The values in this table are calculated formation energy, effective electron mass and volume per atom for 11 crystals that contain oxygen, obtained with PW91 as implemented in VASP 6.6.1. Measured volumes are usually slightly smaller than those from PW91, and measured densities slightly higher.

```
crystal           structure  formation energy (eV/atom)  electron mass (mₑ)  volume per atom (Å³)
LaScO3                 P3m1                     -3.4377                1.06                 14.14
SnPbB2O6                R-3                     -2.0784                0.51                 12.44
ScAlO3                 C2/c                     -3.2810                2.62                  9.68
SrSn2PbO6             Fm-3m                     -1.8706                0.21                 13.92
KNaO           half-Heusler                     -1.1069                0.36                 18.89
TaTlPb2O6             Fm-3m                     -1.6146                0.28                 14.84
LaLuO3               I4/mcm                     -3.5579                1.03                 14.64
LaLuYScO6                R3                     -3.5476                0.58                 16.09
ScAlO3     cubic perovskite                     -2.9620                0.63                  9.66
SrAl2B2O7               R32                     -2.9624                0.54                 14.26
TaSbO5                   Pm                     -2.1055                0.47                 14.14
```

The largest effective electron mass in the table belongs to ScAlO3 (C2/c), at 2.62 mₑ, and the smallest to SrSn2PbO6, at 0.21 mₑ. Across the table, the formation energy tends to be lower in crystals whose effective electron mass is larger. Compare ScAlO3 (C2/c) and LaLuO3: the effective electron mass is 2.62 mₑ for ScAlO3 (C2/c) and 1.03 mₑ for LaLuO3, while the formation energy is -3.2810 eV/atom and -3.5579 eV/atom. So the crystal with the larger effective electron mass here has the higher formation energy.